Computed change in volume per atom, distance to the site's neighbours and substitution energy for a set of point defects in crystals that contain niobium

Calculated values of change in volume per atom, distance to the site's neighbours and substitution energy are given for 8 point defects in crystals that contain niobium. All calculations were carried out in UPET 0.3.1 at the PET-OMAD-S level.

```
crystal    crystal structure                                                             defect  change in volume (%)  mean distance to neighbours (Å)  substitution energy (eV)
Nb2WSi3C6               P3m1                                         Ge-doped, cell of 48 atoms                 3.134                             2.21                     2.952
TaNb3C4                 Pmm2                                         Mo-doped, cell of 32 atoms                −0.489                             2.23                     1.183
TaNbC2                 P-6m2                                         Mo-doped, cell of 36 atoms                −0.615                             2.22                    −0.091
ScNbSi4               I4/mmm                                         Mo-doped, cell of 24 atoms                −0.927                             2.63                     0.988
Nb3Al                  Pm-3n                                         Ti-doped, cell of 32 atoms                −0.221                             2.99                    −0.102
TaNb2C3                 Immm  Bi-doped, +2% biaxial strain in the (001) plane, cell of 30 atoms                 1.587                             2.34                     7.150
Nb4As3P                   Cm                                         Sb-doped, cell of 48 atoms                 1.349                             2.69                     2.221
NbO                    Pm-3m                                         Sb-doped, cell of 24 atoms                 2.527                             2.23                     3.800
```

In general, a higher substitution energy goes with a larger change in volume per atom in this table, although the relation does not hold for every pair. Against this tendency, the change in volume per atom of Mo-doped ScNbSi4 (−0.927 %) is smaller than that of Ti-doped Nb3Al (−0.221 %), even though the substitution energy of Mo-doped ScNbSi4 (0.988 eV) is higher than that of Ti-doped Nb3Al (−0.102 eV). The highest substitution energy in the table is found for Bi-doped TaNb2C3 (7.150 eV), the lowest for Ti-doped Nb3Al (−0.102 eV). Only neutral defects are included, and their energies are taken relative to the pure elements with which atoms are exchanged.